**On the estimated Vickers hardness, longitudinal speed of sound and Poisson's ratio of crystals that contain nitrogen**

Listed below are the estimated Vickers hardness, longitudinal speed of sound and Poisson's ratio of 13 crystals that contain nitrogen, each of them calculated at the SevenNet-l3i5 level with SevenNet 0.13.0.

| crystal | structure | estimated Vickers hardness (GPa) | longitudinal speed of sound (km/s) | Poisson's ratio |
|---|---|---|---|---|
| AlN | wurtzite | 17.3 | 10.47 | 0.257 |
| GaAl3N4 | P-43m | 16.1 | 9.18 | 0.263 |
| Si3Ge3N8 | C2 | 18.0 | 8.95 | 0.263 |
| Al3GaPN3 | Pm | 9.8 | 7.90 | 0.300 |
| AlGa2N3 | I-4m2 | 14.6 | 7.77 | 0.270 |
| Ga3AlN4 | Pm | 14.9 | 7.63 | 0.264 |
| Si2Ge3SnN8 | Pm | 10.4 | 6.98 | 0.289 |
| AlGa4InN6 | P3m1 | 12.6 | 6.93 | 0.281 |
| Al2Ga2PN3 | Pm | 8.8 | 6.91 | 0.298 |
| Ga3AsPN | P3m1 | 4.7 | 4.90 | 0.319 |
| In3AsN2 | P3m1 | 3.8 | 4.41 | 0.370 |
| AlIn5As4N2 | Pmm2 | 3.2 | 3.88 | 0.339 |
| GaIn3As2N2 | Pm | 2.8 | 3.83 | 0.371 |

Of all the crystals listed, GaIn3As2N2 shows the highest Poisson's ratio (0.371), while the lowest Poisson's ratio belongs to AlN (0.257). On the whole, crystals with a higher estimated Vickers hardness tend to have a lower Poisson's ratio, although the tendency is not without exceptions. Si3Ge3N8 runs against this tendency: its estimated Vickers hardness of 18.0 GPa is higher than that of AlN (17.3 GPa), yet its Poisson's ratio, 0.263, is higher than the 0.257 found for AlN. Taken as a group, the 4 crystals that contain arsenic show a mean Poisson's ratio of 0.350, compared with 0.276 for the others.